Using GPAW 26.7.0 at the PBEsol level, the density of states near the Fermi level, lattice parameter c and lattice parameter b were worked out for 11 crystals of space group F222, as the table shows.

```
crystal     DOS within 0.2 eV of the Fermi level (states/eV per atom)  c (Å)  b (Å)
TiTaSi2Ge2                                                      0.281   8.67   8.43
ZrVSi4                                                          0.299   8.64   8.30
TiVSi4                                                          0.330   8.42   8.05
ZrSiGe                                                          0.334   9.04   8.72
TiVSi2Ge2                                                       0.352   8.56   8.24
ScTaGa2As2                                                      0.389   8.97   8.75
ScNbSn4                                                         0.405   9.77   9.41
LuVGe4                                                          0.441   8.98   8.71
ScTaAl2As2                                                      0.445   9.06   8.75
ScTaIn2As2                                                      0.467   9.33   9.11
ScNbGa4                                                         0.717   9.38   8.15
```

The highest density of states near the Fermi level belonged to ScNbGa4 (0.717 states/eV per atom), the lowest to TiTaSi2Ge2 (0.281 states/eV per atom). Broadly, the crystals with the larger lattice parameters c were also those with the higher densities of states near the Fermi level. One exception was TiTaSi2Ge2 compared with TiVSi4. Its lattice parameter c was larger, at 8.67 Å versus 8.42 Å, but its density of states near the Fermi level, at 0.281 states/eV per atom, was lower than the 0.330 states/eV per atom of TiVSi4. The expected order also failed to hold for ZrSiGe and ScTaGa2As2. It was ZrSiGe that had the larger lattice parameter c, 9.04 Å against 8.97 Å, but the density of states near the Fermi level of ZrSiGe was lower, 0.334 states/eV per atom against 0.389 states/eV per atom for ScTaGa2As2.